## Outward shift of the neighbours, maximum shift of a host atom and defect formation energy for sulfur vacancies

The table lists 8 sulfur vacancies. For each, it gives the outward shift of the neighbours, maximum shift of a host atom and defect formation energy. The values were calculated with SevenNet-0 in SevenNet 0.13.0.

| crystal | crystal structure | defect | mean outward shift of neighbours (Å) | max. shift of a host atom (Å) | defect formation energy (eV) |
|---|---|---|---|---|---|
| PtS2 | – | S vacancy, sheet, cell of 35 atoms | 0.11 | 0.12 | 0.3 |
| V4GeS8 | F-43m | S vacancy (4-fold site), cell of 25 atoms | 0.10 | 0.22 | 1.5 |
| Bi2Sb2Te2SeS3 | – | S vacancy (site 1 of 3), sheet, cell of 19 atoms | 0.04 | 0.21 | 1.0 |
| V3S4 | P6_3/m | S vacancy (6-fold site), cell of 27 atoms | 0.03 | 0.07 | 2.7 |
| Zn2SeS | Cm | S vacancy (site 1 of 3), cell of 35 atoms | -0.02 | 0.62 | 3.6 |
| Mg5ZnS6 | Cmmm | S vacancy (site 2 of 4), cell of 23 atoms | -0.07 | 1.29 | 2.8 |
| Lu3ScS4 | Pm-3m | S vacancy (next to 6 Lu), cell of 31 atoms | -0.07 | 0.07 | 4.0 |
| ZnS | P6_3mc | S vacancy (site 2 of 3), cell of 35 atoms | -0.22 | 0.52 | 2.3 |

A larger outward shift of the neighbours generally went with a lower defect formation energy. This was a tendency, not a strict rule. An exception appeared with the S vacancy in Zn2SeS. Its outward shift of the neighbours of -0.02 Å exceeded the -0.22 Å of the S vacancy in ZnS. Its defect formation energy of 3.6 eV was nonetheless higher than that of the S vacancy in ZnS, which was 2.3 eV. Of all the crystals, the S vacancy in Lu3ScS4 reached the highest defect formation energy: 4.0 eV. The S vacancy in PtS2 had the lowest defect formation energy: 0.3 eV. We treated neutral defects only. The energies refer to exchange of atoms with the pure elements.